For 9 crystals of four elements I calculated the longitudinal speed of sound and mean nearest-neighbour distance with PBE, using VASP 6.6.1, and collected the results below.

```
crystal     structure  longitudinal speed of sound (km/s)  mean nearest-neighbour distance (Å)
Al3BP2N2           Pm                               9.032                                 1.87
Ca2SiCO6          R32                               6.406                                 1.62
Ba3Zr2TiO9      P-3m1                               6.791                                 2.22
Al2GaSb2As       P3m1                               4.656                                 2.59
Cs2Rb2PCl        R-3m                               2.196                                 3.47
Cs2AgSbBr6      Fm-3m                               2.669                                 3.07
MgCd2Te2Se       P3m1                               3.390                                 2.73
CsLiMoO4        F-43m                               3.884                                 2.05
AlGaIn2P4       P-42m                               5.503                                 2.44
```

Longitudinal speed of sound and mean nearest-neighbour distance tend to move in opposite directions here. The crystals with a higher longitudinal speed of sound mostly show a smaller mean nearest-neighbour distance. AlGaIn2P4 and CsLiMoO4 go against this. AlGaIn2P4 has the higher longitudinal speed of sound of the two (5.503 km/s against 3.884 km/s), yet its mean nearest-neighbour distance is larger: 2.44 Å against 2.05 Å. Of all the crystals here, Ca2SiCO6 has the smallest mean nearest-neighbour distance, 1.62 Å, and Cs2Rb2PCl the largest, 3.47 Å.